### Calculated maximum gap near the Fermi level and maximum atomic spin moment for point defects in crystals that contain barium

The table lists the maximum gap near the Fermi level and maximum atomic spin moment of 8 point defects in crystals that contain barium, all calculated with PBE in VASP. Before these calculations, the structures had been relaxed with PBEsol.

| crystal | crystal structure | defect | max. gap near the Fermi level (eV) | max. spin moment of an atom (μB) |
|---|---|---|---|---|
| BaHCl | P4/nmm | H interstitial, cell of 25 atoms | 2.6 | 0.088 |
| Ba2LaTaO6 | R-3 | Ba vacancy, cell of 39 atoms | 3.8 | 0.168 |
| BaSr2O3 | P-3m1 | Sr vacancy, cell of 23 atoms | 2.8 | 0.194 |
| Ba2PCl | R-3m | 25% O | 1.1 | 0.215 |
| Ba2CuBrO2 | R-3m | Ba vacancy, cell of 23 atoms | 2.6 | 0.256 |
| Ba2ScCuO4 | P4/mmm | Sc interstitial, cell of 33 atoms | 0.8 | 0.404 |
| Ba3Sr3P4O16 | C2/m | N-doped, cell of 26 atoms | 4.1 | 0.502 |
| Ba2ZrTiO6 | Fm-3m | V-doped, cell of 40 atoms | 1.9 | 0.807 |

The maximum gap near the Fermi level spans from the Sc interstitial in Ba2ScCuO4, at 0.8 eV, to N-doped Ba3Sr3P4O16, at 4.1 eV. In this table, maximum gap near the Fermi level and maximum atomic spin moment show no clear relation.